### Results for point defects in crystals that contain lead: change in volume per atom and distance to the site's neighbours

The 7 point defects in crystals that contain lead in the table below were calculated with PBEsol in the unnamed plane-wave code, and for each we give the change in volume per atom and distance to the site's neighbours.

| crystal | crystal structure | defect | change in volume (%) | mean distance to neighbours (Å) |
|---|---|---|---|---|
| CdPbTeS | R3m | 14.3% As | −1.87 | 2.885 |
| Rh3Pb2S2 | R-3m | In-doped, cell of 28 atoms | −0.75 | 2.791 |
| Sn3Pb3Se5S | P3m1 | Sb-doped, cell of 48 atoms | 0.59 | 2.852 |
| Zr2AlRh4Pb | R-3m | Ta-doped, cell of 32 atoms | −0.35 | 2.635 |
| Si11Pb | P3m1 | B-doped, cell of 48 atoms | −1.74 | 2.104 |
| Si3Ge6SnPb2 | P31m | In-doped, cell of 36 atoms | −1.02 | 2.582 |
| Pb5Te3Se2 | R-3m | Na-doped, cell of 30 atoms | −1.10 | 3.079 |

The change in volume per atom and the distance to the site's neighbours do not appear to be related in any systematic way here. Looking at the change in volume per atom, the largest value belongs to Sb-doped Sn3Pb3Se5S (0.59 %) and the smallest to CdPbTeS with 14.3% As (−1.87 %).